Phonon-limited resistivity at 300 K, electron–phonon coupling constant and density of states at the Fermi level of crystals that contain tantalum

This table holds phonon-limited resistivity at 300 K, electron–phonon coupling constant and density of states at the Fermi level for 6 crystals that contain tantalum, all calculated in the unnamed plane-wave code at the r2SCAN level.

| crystal | structure | resistivity from phonons at 300 K (μΩ cm) | electron–phonon coupling λ | DOS at the Fermi level (states/eV per atom) |
|---|---|---|---|---|
| TaW | Cmmm | 8 | 0.448 | 0.73 |
| TaSiGe | I4mm | 10 | 0.291 | 0.26 |
| TaNb | Cmmm | 18 | 1.256 | 1.34 |
| ZrTaC2 | P4/mmm | 21 | 0.705 | 0.27 |
| TiTaRu2 | Heusler | 34 | 0.727 | 0.74 |
| TaSiC2 | P6_3mc | 37 | 0.619 | 0.32 |

Electron–phonon coupling constant and density of states at the Fermi level tend to rise together: where electron–phonon coupling constant is larger, density of states at the Fermi level is usually higher. The tendency does not hold for ZrTaC2 and TaW. Despite a larger electron–phonon coupling constant (0.705 against 0.448), ZrTaC2 has a lower density of states at the Fermi level, 0.27 states/eV per atom against 0.73 states/eV per atom. TaNb has the highest density of states at the Fermi level, 1.34 states/eV per atom. TaSiGe has the lowest, 0.26 states/eV per atom.